Calculated substitution energy and density of states near the Fermi level of carbon-doped crystals that contain nitrogen

Calculations with PBE in Quantum ESPRESSO 7.5 were carried out for 12 carbon-doped crystals that contain nitrogen. The resulting substitution energy and density of states near the Fermi level are summarized in the table.

```
crystal  crystal structure                                                               defect  substitution energy (eV)  DOS within 0.4 eV of the Fermi level (states/eV per atom)
Hf3TiN4              Pm-3m                                            C-doped, cell of 32 atoms                      1.12                                                       0.36
ZrN              NiAs type                                            C-doped, cell of 36 atoms                      1.81                                                       0.28
WN                 WC type  C-doped, +1.2% biaxial strain in the (0001) plane, cell of 36 atoms                     −0.70                                                       0.51
GaInAsN                R3m                                            C-doped, cell of 28 atoms                      1.53                                                       0.13
Cu4SnN4              P-43m                                            C-doped, cell of 36 atoms                      1.05                                                       0.72
Zr3HfN4               Pmmm                                            C-doped, cell of 32 atoms                      1.29                                                       0.31
Ga2PN                 P3m1                                            C-doped, cell of 36 atoms                      1.25                                                       0.10
ZrMoN2               P-6m2                                            C-doped, cell of 36 atoms                      0.63                                                       0.54
Y2BBr2N                  –                                     C-doped, sheet, cell of 24 atoms                      1.57                                                       0.27
TaMoN               P4/nmm                                            C-doped, cell of 24 atoms                      0.86                                                       0.29
Sc3HfN4              Pm-3m                                            C-doped, cell of 32 atoms                      2.29                                                       0.13
ZrHfN2               P-6m2                                            C-doped, cell of 36 atoms                      1.74                                                       0.25
```

Crystals with a higher substitution energy tend to have a lower density of states near the Fermi level. One deviation is seen for C-doped ZrN compared with C-doped Ga2PN: the substitution energy is higher for C-doped ZrN (1.81 eV) than for C-doped Ga2PN (1.25 eV), whereas the density of states near the Fermi level of C-doped ZrN (0.28 states/eV per atom) is higher than that of C-doped Ga2PN (0.10 states/eV per atom). Values of the density of states near the Fermi level range from 0.10 states/eV per atom for C-doped Ga2PN to 0.72 states/eV per atom for C-doped Cu4SnN4.